Data on elastic constant C13, elastic constant C11 and mean nearest-neighbour distance for crystals that contain strontium

Listed below are 13 crystals that contain strontium with their elastic constant C13, elastic constant C11 and mean nearest-neighbour distance, all calculated with PBEsol in VASP 6.6.1.

| crystal | structure | C13 (GPa) | C11 (GPa) | mean nearest-neighbour distance (Å) |
|---|---|---|---|---|
| K5Sr2Bi3 | I4/mmm | 9.22 | 29 | 3.5697 |
| SrSn2 | P6/mmm | 19.05 | 46 | 3.1342 |
| Ba2SrCl6 | P-62m | 27.45 | 65 | 3.0629 |
| SrMgTe2 | R-3m | 28.88 | 69 | 3.0699 |
| NaSrP | P-62m | 21.55 | 76 | 2.9883 |
| SrCdSnH2 | P3m1 | 21.56 | 97 | 2.0434 |
| SrPd2Si2 | I4/mmm | 79.75 | 167 | 2.6235 |
| SrHfCu10 | P6/mmm | 91.87 | 179 | 2.5161 |
| Sr2TiPbO6 | P4mm | 78.84 | 194 | 2.0945 |
| SrCa3O4 | R-3m | 65.20 | 205 | 2.4217 |
| Sr2TiO4 | I4/mmm | 82.64 | 264 | 2.0999 |
| SrAl2C2 | P-3m1 | 48.59 | 269 | 2.2290 |
| Sr2ScVO6 | I4/m | 111.57 | 277 | 2.0402 |

Values of elastic constant C13 range from 9.22 GPa for K5Sr2Bi3 up to 111.57 GPa for Sr2ScVO6. Sorting by elastic constant C13 shows a tendency: the higher the elastic constant C13, the higher the elastic constant C11, with some departures. SrHfCu10 and SrAl2C2 run against this tendency: SrHfCu10 has the higher elastic constant C13 of the two (91.87 GPa against 48.59 GPa), yet its elastic constant C11 is lower (179 GPa against 269 GPa). Ba2SrCl6 is another exception: its elastic constant C13 is higher than that of NaSrP (27.45 GPa vs. 21.55 GPa), yet its elastic constant C11 is lower (65 GPa vs. 76 GPa).